For 6 point defects in crystals that contain sulfur the gap between filled and empty levels and maximum atomic spin moment were computed with WC, using GPAW, and the results are listed below. Before these calculations, the structures had been relaxed with a different method, PBE.

| crystal | crystal structure | defect | gap between filled and empty levels (eV) | max. spin moment of an atom (μB) |
|---|---|---|---|---|
| ZnSnS2 | – | 11.1% In, sheet | 0.17 | 0.1 |
| K6BiSbS8 | Cm | 16.7% Sr | 0.08 | 0.1 |
| Co3Sn2S2 | R-3m | Co vacancy, cell of 27 atoms | 0.00 | 0.2 |
| CaS | zinc blende | P-doped, cell of 32 atoms | 0.00 | 0.3 |
| Na6Sn2S7 | C2/c | Nb-doped, cell of 30 atoms | 0.08 | 0.4 |
| LiCrSeS | R3m | S-on-Se antisite, cell of 28 atoms | 0.93 | 2.8 |

I could not see any consistent connection between the gaps between filled and empty levels and the maximum atomic spin moments in this set.